## Calculated mean nearest-neighbour distance and density of crystals that contain germanium

Listed below are 8 crystals that contain germanium together with their mean nearest-neighbour distance and density. These values were obtained from AM05 calculations in SIESTA 5.4.2.

| crystal | structure | mean nearest-neighbour distance (Å) | density (g/cm³) |
|---|---|---|---|
| Si3GeO8 | R3m | 1.63 | 2.1 |
| SiGeO4 | F-43m | 1.64 | 2.4 |
| ZrSiGe2O8 | P3m1 | 1.71 | 2.4 |
| Si12GeSn | R3m | 2.38 | 2.9 |
| Si2Ge | I-4m2 | 2.39 | 3.4 |
| Si4GeSn | C222_1 | 2.43 | 3.7 |
| SiGe2Sn | R3m | 2.48 | 4.8 |
| GePb | zinc blende | 2.77 | 7.1 |

The mean nearest-neighbour distance ranges from 1.63 Å for Si3GeO8 to 2.77 Å for GePb. The data indicate that density and mean nearest-neighbour distance tend to increase together. A higher density is mostly accompanied by a larger mean nearest-neighbour distance.